The following table holds results for 7 crystals that contain indium, namely their longitudinal speed of sound, shear modulus and minimum optical phonon frequency. These were computed with MACE-MPA-0 in MACE.

```
crystal      structure  longitudinal speed of sound (km/s)  shear modulus (GPa)  min. optical phonon at Γ (cm⁻¹)
In3AgSb2Se2      P-4m2                                 3.3                13.73                            30.72
AlGaIn4As6          Cm                                 4.2                23.46                            44.56
AlInP2           P-4m2                                 6.2                39.61                           110.13
Sc3InO6            R-3                                 7.5                75.74                           117.31
InCuSnBi          P3m1                                 2.5                10.20                            63.83
InAuS2            R-3m                                 3.7                16.74                            57.50
Y3Sc4InN8           Pm                                 8.0               127.38                            98.87
```

At 8.0 km/s, the longitudinal speed of sound of Y3Sc4InN8 is the highest in this set, while InCuSnBi has the lowest longitudinal speed of sound, 2.5 km/s. Sorted by shear modulus, the crystals fall in exactly the same order as when sorted by longitudinal speed of sound, without exception.